Antimony-doped crystals compared by density of states near the Fermi level, change in volume per atom and distance to the site's neighbours

Collected below are 6 antimony-doped crystals and their density of states near the Fermi level, change in volume per atom and distance to the site's neighbours, each value the result of an HSE06 calculation in the unnamed plane-wave code.

```
crystal  crystal structure                      defect  DOS within 0.4 eV of the Fermi level (states/eV per atom)  change in volume (%)  mean distance to neighbours (Å)
ThBi                  Imma  Sb-doped, cell of 32 atoms                                                        0.8                 -0.31                             3.48
Nb                     bcc  Sb-doped, cell of 54 atoms                                                        1.1                  0.00                             2.91
TaSi4C5               P3m1  Sb-doped, cell of 40 atoms                                                        0.1                  0.38                             2.13
ZrN              rock salt  Sb-doped, cell of 32 atoms                                                        0.3                  1.40                             2.30
NbN              NiAs type  Sb-doped, cell of 36 atoms                                                        0.2                  1.75                             2.37
Ni3Si           Cu3Au type  Sb-doped, cell of 32 atoms                                                        0.3                  2.52                             2.54
```

Sb-doped ThBi tops the list for distance to the site's neighbours with 3.48 Å, while Sb-doped TaSi4C5 comes last with 2.13 Å. Where the density of states near the Fermi level is higher, the distance to the site's neighbours is mostly larger too. Not every pair fits. With a density of states near the Fermi level of 1.1 states/eV per atom, Sb-doped Nb is ahead of Sb-doped ThBi at 0.8 states/eV per atom, but its distance to the site's neighbours of 2.91 Å is smaller than the 3.48 Å of Sb-doped ThBi.